### A table of crystals of space group P321 and their formation energies

This table collects 11 crystals of space group P321 together with their formation energies. The values come from calculations with PBEsol, run in Quantum ESPRESSO. You do not need a calculation for the mean atomic mass: it comes straight from the formula.

```
crystal    formation energy (eV/atom)  mean atomic mass (u)
Zr3Nb3Hg2                       −0.09                119.20
Zr3Hf3O2                        −1.46                105.14
Ta3NbV2N6                       −1.29                 68.47
HfTiO2                          −2.72                 64.59
LiAu2F6                         −1.27                 57.21
LiAg2Cl6                        −0.61                 48.38
NbVN2                           −1.25                 42.97
LiAg2F6                         −1.46                 37.41
SnSiO4                          −2.04                 35.13
LiCu2F6                         −1.75                 27.56
CaH12I2O6                       −1.23                 19.14
```

If you compare the formation energy with the mean atomic mass, no clear pattern shows up in this table. Of all the crystals in the table, Zr3Nb3Hg2 has the highest formation energy, −0.09 eV/atom, and HfTiO2 has the lowest, −2.72 eV/atom. In the series LiCu2F6 −1.75 eV/atom, LiAg2F6 −1.46 eV/atom, LiAu2F6 −1.27 eV/atom, one element moves down its group step by step, and the formation energy increases with each step. The crystals that contain oxygen, 4 in all, have a mean formation energy of −1.86 eV/atom, while the other crystals have a mean of −1.10 eV/atom.